For 11 crystals that contain antimony, we calculated the maximum atomic spin moment, band gap on the k-point mesh and volume per atom with PBE+U, using VASP 6.6.1, and the results are collected in the table below. Zero stands for any gap under 0.1 eV.

| crystal | max. spin moment of an atom (μB) | gap on the k-point mesh (eV) | volume per atom (Å³) |
|---|---|---|---|
| Gd2Tl2Bi3Sb (P6/mmm) | 6.95 | 0.00 | 31.8 |
| Eu2Mg3Sb4 (Cmce) | 6.73 | 0.00 | 27.6 |
| MnSb2O4 (P4_2/mbc) | 4.61 | 1.79 | 17.3 |
| Gd3SbO7 (Cmcm) | 6.84 | 2.70 | 14.1 |
| CrAgSbO4 (Imma) | 3.70 | 0.20 | 13.9 |
| Cr4Sb2O9 (Pbam) | 3.08 | 0.41 | 13.5 |
| Mn2SbO5 (P-1) | 3.98 | 0.00 | 13.4 |
| Cr3Ag2SbO8 (R-3m) | 3.01 | 0.75 | 12.6 |
| Lu3V2Sb3O14 (C2) | 2.73 | 0.00 | 12.3 |
| Cr2Sb2O7 (Fd-3m) | 3.79 | 0.00 | 12.3 |
| Co3BSbO7 (Cm) | 2.72 | 1.39 | 12.1 |

In general, the volume per atom is larger where the maximum atomic spin moment is larger, although the trend is not strict. An exception is Mn2SbO5: its maximum atomic spin moment is larger than that of CrAgSbO4 (3.98 μB against 3.70 μB), yet its volume per atom is smaller (13.4 Å³ against 13.9 Å³). With an almost equal maximum atomic spin moment, 6.73 μB for Eu2Mg3Sb4 and 6.84 μB for Gd3SbO7, the two crystals still differ clearly in their volume per atom: 27.6 Å³ against 14.1 Å³.